This table holds calculated distance to the site's neighbours and change in volume per atom for 10 point defects in crystals that contain boron. The method is r2SCAN, and the program is VASP 6.6.1.

```
crystal	crystal structure	defect	mean distance to neighbours (Å)	change in volume (%)
KB6	Pm-3m	Se-doped, cell of 28 atoms	2.0675	4.9
B6P	R-3m	Se-doped, cell of 28 atoms	1.9662	2.5
FeBO3	R-3c	25% Si	1.5693	4.4
FeB4	Pnnm	3.12% C	1.9012	-0.1
ScRh3B	Pm-3m	25% C	2.0211	-0.4
HfB2	P6/mmm	C-doped, cell of 24 atoms	1.7749	-0.9
BaB6	Pm-3m	Sr-doped, cell of 56 atoms	3.1265	-0.7
YB2	P6/mmm	La-doped, cell of 24 atoms	2.7965	2.3
ScB2	P6/mmm	W-doped, cell of 24 atoms	2.4653	-3.2
In2B3N5	Imm2	20% C	1.7701	1.6
```

Between the change in volume per atom and the distance to the site's neighbours there is no clear pattern here.